**Shear modulus and volume per atom of crystals that contain germanium**

This table gives calculated shear modulus and volume per atom for 9 crystals that contain germanium. The calculations used MACE-MPA-0 and were run in MACE 0.3.16. The mean atomic mass is not a calculated result. It follows from the formula.

```
crystal,mean atomic mass (u),shear modulus (GPa),volume per atom (Å³)
ZrHfGe2O8 (Pmmm),45.25,93,11.527
Co4Ni4Si5Ge3 (Pm),51.80,76,12.431
CaHgGeSe3 (P-6),91.70,3,32.924
NaAgGeS3 (P2_1),49.95,10,24.622
Zr2Hf2GeO10 (R-3m),51.47,89,10.797
GeTeO4 (Cmmm),44.04,60,12.258
NiPd3Pt2Si2Ge (Pm),99.66,46,14.334
Fe4Si3Ge (R3),47.53,117,11.227
Ba3GeO (Pm-3m),100.12,22,31.432
```

The volume per atom mostly goes down as the shear modulus goes up. Compare ZrHfGe2O8 and Zr2Hf2GeO10. The shear modulus is 93 GPa for ZrHfGe2O8 and 89 GPa for Zr2Hf2GeO10, so ZrHfGe2O8 has the higher shear modulus. Still, its volume per atom of 11.527 Å³ is larger than the 10.797 Å³ of Zr2Hf2GeO10. By shear modulus, Fe4Si3Ge comes out on top with 117 GPa and CaHgGeSe3 at the bottom with 3 GPa.